**Computed densities of states near the Fermi level for crystals of space group P-6m2 that contain tellurium**

Calculated with PBE in CP2K, the densities of states near the Fermi level of 9 crystals of space group P-6m2 that contain tellurium are collected in the table below. The crystal structures had been relaxed with rev-vdW-DF2 before these calculations. From the formula alone follows the mean atomic mass, which is therefore not a calculated quantity.

| crystal | mean atomic mass (u) | DOS within 0.2 eV of the Fermi level (states/eV per atom) |
|---|---|---|
| HfMoTe4 | 130.81 | 0.29 |
| ZrMoTe4 | 116.26 | 0.34 |
| TaMoTe4 | 131.22 | 0.52 |
| NbWTe2Se2 | 114.98 | 0.56 |
| TaWTe4 | 145.86 | 0.50 |
| ZrTaTe2Se2 | 114.22 | 0.78 |
| TiMoTe4 | 109.04 | 0.33 |
| ReWTe2Se2 | 130.53 | 0.42 |
| TaNbTe2Se2 | 114.50 | 1.00 |

The mean atomic mass gives no clear indication of the density of states near the Fermi level here. Down one group of the periodic table, the series TiMoTe4 0.33 states/eV per atom, ZrMoTe4 0.34 states/eV per atom, HfMoTe4 0.29 states/eV per atom shows a density of states near the Fermi level that goes up at some steps and down at others.